Calculations with PBE+D3 in GPAW gave the electron affinity and minimum direct gap for 12 films that contain aluminium, which are tabulated below. The calculations were carried out on structures relaxed with PBE.

```
crystal          crystal structure    film  electron affinity (eV)  minimum direct gap (eV)
Al6As5P(010)                    Cm  12.1 Å                   4.312                    1.562
AlGa2As2N(010)                Imm2   7.7 Å                   4.251                    0.184
Al2PN(11-20)                  P3m1   5.2 Å                   3.966                    1.628
AlInSbP(11-20)                P3m1   8.5 Å                   3.772                    1.309
AlGaSbAs(11-20)               P3m1   8.5 Å                   3.746                    1.180
AlGaSbP(11-20)                 R3m   4.1 Å                   3.682                    1.683
Al2SbAs(11-20)                 R3m   4.2 Å                   3.467                    1.895
AlH3(11-20)                   R-3c   4.5 Å                   3.381                    3.086
AlGaO3(0001)                   R-3   8.9 Å                   3.168                    3.453
AlB3N4(11-20)                 P3m1   6.8 Å                   3.114                    2.272
AlN(10-10)                P6_3/mmc  14.3 Å                   2.846                    1.733
Al2O3(0001)                   R-3c  17.5 Å                   1.724                    4.792
```

Across the table, the electron affinity mostly decreased where the minimum direct gap increased. The tendency did not hold for AlH3(11-20) compared with AlN(10-10): with a larger minimum direct gap (3.086 eV against 1.733 eV), AlH3(11-20) had a larger electron affinity, 3.381 eV against 2.846 eV. A mean electron affinity of 3.944 eV was found for the 4 crystals that contain arsenic, and one of 3.207 eV for the rest.